Computed band gap, density, formation energy and volume per atom for crystals of space group Cm that contain nitrogen

We consider 8 crystals of space group Cm that contain nitrogen. Their band gap, density, formation energy and volume per atom were calculated at the AM05 level with SIESTA and are listed in the table.

```
crystal      band gap (eV)  density (g/cm³)  formation energy (eV/atom)  volume per atom (Å³)
TiWN                 0.000            11.46                       -1.06                11.869
Zr2TaNbN4            0.000             9.59                       -1.73                11.089
Al2GaIn3N6           0.800             5.78                       -0.53                13.228
ScAlGaIn3N6          1.014             5.69                       -0.63                13.868
AlB6Sb3N4            0.000             5.02                       -0.45                12.127
AlGa3As3N            0.000             4.99                       -0.31                19.749
AlB6As3N4            0.000             4.70                       -0.44                 9.413
AlB6P3N4             0.000             3.31                       -0.62                 8.623
```

Crystals with a higher density tend to have a lower formation energy, although the trend is not strict. An example that departs from the trend is AlB6Sb3N4. Its density of 5.02 g/cm³ lies above the 3.31 g/cm³ of AlB6P3N4, yet its formation energy is higher: -0.45 eV/atom against -0.62 eV/atom.

For AlB6P3N4 3.31 g/cm³, AlB6As3N4 4.70 g/cm³, AlB6Sb3N4 5.02 g/cm³, which varies one element down a group of the periodic table, each step raises the density. The values of the density span a range between AlB6P3N4, at 3.31 g/cm³, and TiWN, at 11.46 g/cm³. Taking only the 3 crystals that contain boron, the mean density comes to 4.34 g/cm³. Over all other entries it is 7.50 g/cm³.